# Calculated mean nearest-neighbour distance, density of states near the Fermi level and density of crystals of three elements

Calculations with PBEsol, run in VASP 6.6.1, provide the mean nearest-neighbour distance, density of states near the Fermi level and density of the 20 crystals of three elements below. The calculations do not produce the mean atomic mass. The formula alone determines it.

| crystal | structure | mean nearest-neighbour distance (Å) | DOS within 0.2 eV of the Fermi level (states/eV per atom) | density (g/cm³) | mean atomic mass (u) |
|---|---|---|---|---|---|
| InCuO3 | R3m | 1.9342 | 0.386 | 6.65 | 45.3 |
| CuSnO2 | P2_1/m | 1.9708 | 0.436 | 6.86 | 53.6 |
| MgCrO3 | cubic perovskite | 1.9887 | 0.707 | 4.17 | 24.9 |
| SrMn3O4 | P4/mmm | 2.0107 | 0.430 | 5.07 | 39.6 |
| HfPbH6 | C2/m | 2.0409 | 0.098 | 9.65 | 49.0 |
| ZnGeO2 | P4/nmm | 2.0475 | 0.149 | 4.84 | 42.5 |
| FeW2B2 | Immm | 2.0958 | 0.537 | 14.59 | 89.0 |
| FeCoSi4 | R-3m | 2.3063 | 0.581 | 4.99 | 37.9 |
| Mn3Cr3Pt2 | P-6m2 | 2.4267 | 1.020 | 12.42 | 88.9 |
| Ir2SiGe | P2_1/m | 2.4324 | 0.507 | 13.63 | 121.3 |
| Co2CuMo | P4/mmm | 2.5026 | 1.123 | 9.99 | 69.3 |
| CoNi3Pt2 | Cm | 2.5196 | 1.283 | 14.20 | 104.2 |
| NiPtRu2 | Pmmm | 2.5246 | 1.431 | 14.45 | 114.0 |
| AlCuW | Imma | 2.5261 | 0.316 | 11.47 | 91.5 |
| Cu2AgSn | R3m | 2.6147 | 0.221 | 9.50 | 88.4 |
| AlTlCu | Fmmm | 2.6712 | 0.374 | 8.56 | 98.3 |
| Ta2AlGa | Pmmm | 2.7932 | 0.385 | 11.75 | 114.7 |
| Li6FePb2 | P-62m | 2.8169 | 0.814 | 5.07 | 56.9 |
| Al2PBr | P4/mmm | 2.8461 | 0.361 | 3.86 | 41.2 |
| Ag3Hg3Sn2 | Pmm2 | 2.9442 | 0.326 | 11.43 | 145.3 |

Of all entries, FeW2B2 has the highest density (14.59 g/cm³) and Al2PBr the lowest density (3.86 g/cm³). As a rule, the density is higher where the mean atomic mass is higher, with some exceptions. Compared with FeW2B2, Ag3Hg3Sn2 has a higher mean atomic mass (145.3 u against 89.0 u) and still a density that is lower (11.43 g/cm³ against 14.59 g/cm³). The lower density of Ag3Hg3Sn2 compared with FeW2B2 comes from the volume per atom, 21.12 Å³ against 10.13 Å³. This outweighs the heavier atoms of Ag3Hg3Sn2. The 3 crystals that contain platinum have a mean density of 13.69 g/cm³, the others a mean of 8.36 g/cm³.